Using Quantum ESPRESSO 7.5 at the PBEsol level, we obtain the maximum gap near the Fermi level and defect formation energy for 10 zinc interstitials. The table below summarizes them.

| crystal | crystal structure | defect | max. gap near the Fermi level (eV) | defect formation energy (eV) |
|---|---|---|---|---|
| Zn5Cd5Te8S2 | Cm | Zn interstitial, cell of 41 atoms | 0.68 | 1.25 |
| MgZn3Te4 | I-42m | Zn interstitial, cell of 33 atoms | 0.32 | 1.83 |
| MgZnSe2 | P3m1 | Zn interstitial, cell of 37 atoms | 0.42 | 2.02 |
| MgZn2CdO4 | Cm | Zn interstitial, cell of 33 atoms | 0.69 | 2.48 |
| HfZn4SiO8 | I-4 | Zn interstitial, cell of 29 atoms | 1.40 | 2.70 |
| Zn4TeSe2S | P-42m | Zn interstitial, cell of 33 atoms | 0.85 | 2.77 |
| MgZnSn2O6 | R3 | Zn interstitial, cell of 41 atoms | 1.21 | 3.05 |
| Zn4SiGeO8 | I-4 | Zn interstitial, cell of 29 atoms | 2.31 | 3.28 |
| InGaZnO4 | R3m | Zn interstitial, cell of 29 atoms | 0.89 | 3.57 |
| MgZnO2 | Cm | Zn interstitial, cell of 37 atoms | 1.32 | 4.15 |

A higher defect formation energy tends to go with a larger maximum gap near the Fermi level in this table. Compare the Zn interstitial in InGaZnO4 with the Zn interstitial in HfZn4SiO8. The defect formation energy of the Zn interstitial in InGaZnO4 is higher (3.57 eV against 2.70 eV), while its maximum gap near the Fermi level is smaller (0.89 eV against 1.40 eV). The 6 crystals that contain oxygen have a mean maximum gap near the Fermi level of 1.30 eV, the others one of 0.57 eV. Throughout, the defects are neutral, and the pure elements serve as the reference for the atoms that are exchanged.